# Computed defect formation energy, maximum shift of a host atom, maximum gap near the Fermi level and outward shift of the neighbours across point defects in crystals that contain arsenic

The table below lists the defect formation energy, maximum shift of a host atom, maximum gap near the Fermi level and outward shift of the neighbours of 13 point defects in crystals that contain arsenic. All values were calculated with r2SCAN in VASP.

```json
[
  {"crystal": "K4ZnAsP", "crystal structure": "R3m", "defect": "Zn vacancy, cell of 27 atoms", "defect formation energy (eV)": 1.93, "max. shift of a host atom (Å)": 1.7, "max. gap near the Fermi level (eV)": 0.83, "mean outward shift of neighbours (Å)": -0.974},
  {"crystal": "AlGa2SbAs2", "crystal structure": "Imm2", "defect": "Al vacancy, cell of 29 atoms", "defect formation energy (eV)": 2.76, "max. shift of a host atom (Å)": 0.5, "max. gap near the Fermi level (eV)": 0.40, "mean outward shift of neighbours (Å)": -0.290},
  {"crystal": "Al4Sb3As", "crystal structure": "I-42m", "defect": "Sb vacancy (site 2 of 2), cell of 31 atoms", "defect formation energy (eV)": 4.01, "max. shift of a host atom (Å)": 0.4, "max. gap near the Fermi level (eV)": 0.26, "mean outward shift of neighbours (Å)": -0.271},
  {"crystal": "Al4GaSb2As3", "crystal structure": "Imm2", "defect": "Al vacancy (next to 2 As and 2 Sb), cell of 29 atoms", "defect formation energy (eV)": 3.23, "max. shift of a host atom (Å)": 0.4, "max. gap near the Fermi level (eV)": 0.54, "mean outward shift of neighbours (Å)": -0.252},
  {"crystal": "ScAsO4", "crystal structure": "I4_1/amd", "defect": "O vacancy, cell of 35 atoms", "defect formation energy (eV)": 2.57, "max. shift of a host atom (Å)": 0.3, "max. gap near the Fermi level (eV)": 3.60, "mean outward shift of neighbours (Å)": -0.249},
  {"crystal": "Al3SbAs2", "crystal structure": "I-4m2", "defect": "As vacancy, cell of 29 atoms", "defect formation energy (eV)": 4.54, "max. shift of a host atom (Å)": 0.4, "max. gap near the Fermi level (eV)": 0.23, "mean outward shift of neighbours (Å)": -0.223},
  {"crystal": "AlGa4As5", "crystal structure": "Cm", "defect": "As vacancy (site 3 of 5), cell of 29 atoms", "defect formation energy (eV)": 3.92, "max. shift of a host atom (Å)": 0.7, "max. gap near the Fermi level (eV)": 0.63, "mean outward shift of neighbours (Å)": -0.216},
  {"crystal": "AlIn4As4P", "crystal structure": "Cm", "defect": "Al-on-In antisite (site 2 of 4), cell of 30 atoms", "defect formation energy (eV)": -0.45, "max. shift of a host atom (Å)": 0.1, "max. gap near the Fermi level (eV)": 0.70, "mean outward shift of neighbours (Å)": -0.146},
  {"crystal": "Al2GaSb2As", "crystal structure": "Imm2", "defect": "Ga-on-Sb antisite, cell of 30 atoms", "defect formation energy (eV)": 2.08, "max. shift of a host atom (Å)": 0.2, "max. gap near the Fermi level (eV)": 0.47, "mean outward shift of neighbours (Å)": -0.142},
  {"crystal": "Al7GaSb4As4", "crystal structure": "Cm", "defect": "As-on-Sb antisite (site 2 of 4), cell of 32 atoms", "defect formation energy (eV)": -0.71, "max. shift of a host atom (Å)": 0.1, "max. gap near the Fermi level (eV)": 0.97, "mean outward shift of neighbours (Å)": -0.130},
  {"crystal": "GaInAs2", "crystal structure": "R3m", "defect": "As-on-Ga antisite, cell of 28 atoms", "defect formation energy (eV)": 2.01, "max. shift of a host atom (Å)": 0.2, "max. gap near the Fermi level (eV)": 0.67, "mean outward shift of neighbours (Å)": 0.120},
  {"crystal": "Ga3SbAs2", "crystal structure": "Cm", "defect": "Sb-on-As antisite (site 1 of 4), cell of 36 atoms", "defect formation energy (eV)": 0.57, "max. shift of a host atom (Å)": 0.2, "max. gap near the Fermi level (eV)": 0.52, "mean outward shift of neighbours (Å)": 0.131},
  {"crystal": "Al3Ga2As5", "crystal structure": "R3m", "defect": "As-on-Ga antisite (site 2 of 2), cell of 30 atoms", "defect formation energy (eV)": 2.39, "max. shift of a host atom (Å)": 0.2, "max. gap near the Fermi level (eV)": 0.51, "mean outward shift of neighbours (Å)": 0.139}
]
```

At 4.54 eV, the As vacancy in Al3SbAs2 tops the table in defect formation energy, while the As-on-Sb antisite in Al7GaSb4As4 sits at the bottom with −0.71 eV. There is a general tendency for a larger maximum shift of a host atom to go with a higher defect formation energy. Do not expect it to hold for every pair. The Zn vacancy in K4ZnAsP runs against this trend. Its maximum shift of a host atom is larger than that of the Sb vacancy in Al4Sb3As (1.7 Å against 0.4 Å), yet its defect formation energy is lower (1.93 eV against 4.01 eV). A further case is the Al vacancy in AlGa2SbAs2 compared with the As vacancy in Al3SbAs2: the Al vacancy in AlGa2SbAs2 has a larger maximum shift of a host atom, 0.5 Å against 0.4 Å, but a defect formation energy that is lower, 2.76 eV against 4.54 eV.

These are neutral defects. Any atom added or removed is taken from or given to the pure element.